## Results for crystals of three elements: effective electron mass and density

Below are the effective electron mass and density of 13 crystals of three elements, all calculated with r2SCAN+D3(BJ)-ATM in the unnamed code.

```
crystal,electron mass (mₑ),density (g/cm³)
TaIrO4 (P2_1/c),0.84,11.84
YTaO4 (P2_1),1.41,7.85
Zr4HfO10 (Immm),0.89,7.15
MgZnO2 (P-3m1),0.35,5.36
ScInN2 (P3m1),0.22,5.26
SnSeS (P3m1),0.38,5.11
CuInS2 (P-4m2),0.08,4.80
Ca2Ge3O8 (C2/m),0.39,4.71
MgGeN2 (I-42d),0.25,4.45
GaInS2 (R3m),0.20,4.31
P4S3O3 (C2),0.67,2.37
AlB3N4 (Imm2),0.74,2.30
H16C11S2 (P-1),2.54,1.36
```

The largest effective electron mass belongs to H16C11S2 (2.54 mₑ), while CuInS2 has the smallest (0.08 mₑ). No clear link shows up between the density and the effective electron mass in this set. Taking the 3 crystals that contain indium, the mean effective electron mass is 0.17 mₑ, against 0.85 mₑ for the rest.